For 9 phosphorus vacancies, we calculated outward shift of the neighbours, defect formation energy and maximum shift of a host atom with PBEsol as implemented in the unnamed code, and the results are collected below.

| crystal | crystal structure | defect | mean outward shift of neighbours (Å) | defect formation energy (eV) | max. shift of a host atom (Å) |
|---|---|---|---|---|---|
| TaNbP2 | Cm | P vacancy (site 4 of 6), cell of 35 atoms | 0.003 | 4.505 | 0.049 |
| Co2P | I4/mmm | P vacancy, +1.5% biaxial strain in the (001) plane, cell of 23 atoms | -0.061 | 4.463 | 0.061 |
| Al6Sb3AsP2 | Pmm2 | P vacancy (site 2 of 2), cell of 47 atoms | -0.225 | 3.813 | 0.382 |
| RuP4 | P-1 | P vacancy (site 1 of 6), cell of 29 atoms | -0.018 | 3.526 | 0.193 |
| GaNi7P2 | I4/mmm | P vacancy, cell of 49 atoms | -0.058 | 3.413 | 0.087 |
| Ga3In2P3S3 | Pmm2 | P vacancy (next to 4 Ga), cell of 32 atoms | -0.251 | 3.304 | 0.565 |
| AlGa3SbAs2P | Cm | P vacancy, cell of 31 atoms | -0.212 | 3.150 | 0.930 |
| Ga2InAsP2 | Imm2 | P vacancy, cell of 29 atoms | -0.175 | 3.000 | 0.952 |
| Al2In3P5 | Imm2 | P vacancy (site 1 of 3), cell of 29 atoms | -0.221 | 2.856 | 0.495 |

On the whole, a crystal with a larger outward shift of the neighbours usually has a smaller maximum shift of a host atom. Look at the P vacancy in Ga2InAsP2 and the P vacancy in Al6Sb3AsP2 to see that the rule is not strict: the P vacancy in Ga2InAsP2 has a larger outward shift of the neighbours (-0.175 Å against -0.225 Å), but a larger maximum shift of a host atom (0.952 Å against 0.382 Å). If we split the table, the 3 crystals that contain aluminium average -0.219 Å in outward shift of the neighbours, the remaining ones -0.093 Å. All defects here are neutral. Their energies refer to atoms exchanged with the pure elements.